Calculated formation energy and density of crystals of three elements

The calculations used rev-vdW-DF2 in VASP 6.6.1 and cover 11 crystals of three elements. For each, the table gives the formation energy and density.

```
crystal   structure  formation energy (eV/atom)  density (g/cm³)
ReMoTe4       P-3m1                       -0.01              8.6
ReTeS        P6_3mc                       -0.08              9.3
WMoTe4         P3m1                       -0.15              8.6
Ga2Te2Se       R-3m                       -0.22              6.3
Ge8Se7S          Pm                       -0.27              5.2
PtSeS           R3m                       -0.40              8.3
MoPF          P-6m2                       -0.65              5.4
ReMoS4          R3m                       -0.71              6.4
NbWSe4           Cm                       -0.71              7.8
TiSn2S6        C2/m                       -0.77              4.0
MgGeO3          R3m                       -1.84              3.8
```

In most cases, the crystals with the higher density also have the higher formation energy. NbWSe4 and Ge8Se7S run against this tendency. NbWSe4 has the higher density of the two (7.8 g/cm³ against 5.2 g/cm³), yet its formation energy is lower (-0.71 eV/atom against -0.27 eV/atom). The comparison of PtSeS with Ga2Te2Se also departs from the tendency. The density is 8.3 g/cm³ for PtSeS and 6.3 g/cm³ for Ga2Te2Se, so it is higher for PtSeS. The formation energy of PtSeS, -0.40 eV/atom, is nonetheless lower than the -0.22 eV/atom obtained for Ga2Te2Se. The formation energy is highest for ReMoTe4 and lowest for MgGeO3.